**Lattice parameter a and bulk modulus for crystals of space group Pmn2_1 that contain carbon**

Below are 8 crystals of space group Pmn2_1 that contain carbon with their lattice parameter a and bulk modulus. All values come from MACE-MPA-0 calculations run in MACE.

| crystal | a (Å) | bulk modulus (GPa) |
|---|---|---|
| Co2SeC | 2.765 | 113.4 |
| MnCoSeC | 2.849 | 90.9 |
| WSiC2 | 3.069 | 182.3 |
| ZrHfCN | 3.220 | 252.3 |
| ZrSiSnC | 3.227 | 88.3 |
| Si2SnC | 3.732 | 91.6 |
| GeSn2C | 3.862 | 78.2 |
| GePb2C | 3.940 | 47.5 |

Crystals with a larger lattice parameter a mostly have a lower bulk modulus. Compare ZrHfCN and Co2SeC: the lattice parameter a of ZrHfCN is larger (3.220 Å against 2.765 Å), while its bulk modulus of 252.3 GPa is higher than the 113.4 GPa of Co2SeC.